The table collects PBEsol results from VASP for the ionisation energy, surface energy and mean nearest-neighbour distance of 8 films with (11-20) faces that contain carbon.

| crystal | crystal structure | film | ionisation energy (eV) | surface energy (J/m²) | mean nearest-neighbour distance (Å) |
|---|---|---|---|---|---|
| Si2GeSnC2(11-20) | P3m1 | 5.2 Å | 4.6 | 1.1 | 1.9690 |
| Si2GeC(11-20) | P3m1 | 3.4 Å | 4.9 | 0.5 | 1.9208 |
| Si3SnC4(11-20) | P3m1 | 8.0 Å | 5.0 | 2.2 | 1.8680 |
| VInC2(11-20) | R3m | 6.8 Å | 4.1 | 1.7 | 1.9144 |
| WSiC2(11-20) | P3m1 | 6.2 Å | 4.6 | 2.2 | 1.8812 |
| HfSiC2(11-20) | P3m1 | 10.1 Å | 3.8 | 1.5 | 1.9082 |
| MgSnCS(11-20) | R3m | 5.7 Å | 3.5 | −0.2 | 2.0761 |
| Al2TeC(11-20) | R3m | 7.2 Å | 4.7 | 0.6 | 2.0897 |

Si2GeC(11-20) and VInC2(11-20) have nearly the same mean nearest-neighbour distance (1.9208 Å and 1.9144 Å), but their surface energy differs clearly (0.5 J/m² against 1.7 J/m²). Crystals with a larger mean nearest-neighbour distance tend to have a lower surface energy, although the trend is not strict. Si2GeSnC2(11-20) departs from this trend: its mean nearest-neighbour distance is larger than that of Si2GeC(11-20) (1.9690 Å against 1.9208 Å), yet its surface energy is higher (1.1 J/m² against 0.5 J/m²).